We report the ionisation energy, minimum direct gap and electron affinity of 14 films with (11-20) faces that contain nitrogen. All values were obtained from LDA calculations performed with VASP 6.6.1. Structural relaxation preceded the present calculations and was carried out with PBEsol.

| crystal | crystal structure | film | ionisation energy (eV) | minimum direct gap (eV) | electron affinity (eV) |
|---|---|---|---|---|---|
| Li4NCl(11-20) | R-3m | 7.2 Å | 3.735 | 1.447 | 2.3 |
| ScAlN2(11-20) | P3m1 | 8.3 Å | 4.603 | 2.223 | 2.5 |
| ScGaN2(11-20) | P3m1 | 8.4 Å | 4.684 | 1.853 | 2.9 |
| MgSiN2(11-20) | P3m1 | 10.8 Å | 4.844 | 1.667 | 3.2 |
| Ga5In3Bi2N10(11-20) | – | 8 Å, Bi at the surface | 4.950 | 1.428 | 3.5 |
| ScAl2InN4(11-20) | P3m1 | 6.6 Å | 5.149 | 1.494 | 3.7 |
| AlBN2(11-20) | P3m1 | 4.3 Å | 5.229 | 1.887 | 3.4 |
| GaInAsN(11-20) | P3m1 | 7.5 Å | 5.301 | 0.544 | 4.8 |
| ZnSnN2(11-20) | P3m1 | 6.8 Å | 5.546 | 0.202 | 5.4 |
| GaInN2(11-20) | P3m1 | 10.1 Å | 5.723 | 0.735 | 5.0 |
| GaAlN2(11-20) | P3m1 | 4.7 Å | 5.764 | 1.561 | 4.2 |
| AlGaPN(11-20) | P3m1 | 3.5 Å | 5.843 | 2.451 | 3.4 |
| ZnGeN2(11-20) | R3m | 4.8 Å | 5.917 | 0.833 | 5.3 |
| GaAgBrN(11-20) | R3m | 10.0 Å | 6.458 | 0.660 | 5.8 |

Of all entries, AlGaPN(11-20) shows the largest minimum direct gap, 2.451 eV, whereas the minimum direct gap of ZnSnN2(11-20), 0.202 eV, is the smallest. A larger electron affinity is, for the most part, accompanied by a smaller minimum direct gap. A counterexample is given by AlBN2(11-20) and Li4NCl(11-20). With an electron affinity of 3.4 eV, AlBN2(11-20) exceeds Li4NCl(11-20) (2.3 eV) in this respect, but its minimum direct gap, 1.887 eV, is larger than the 1.447 eV found for Li4NCl(11-20). Similarly, AlGaPN(11-20) and ScGaN2(11-20) depart from the trend: although the electron affinity of AlGaPN(11-20) is larger (3.4 eV compared with 2.9 eV), its minimum direct gap is larger (2.451 eV versus 1.853 eV). The 5 crystals that contain aluminium have a mean minimum direct gap of 1.923 eV, compared with 1.041 eV for the remaining entries.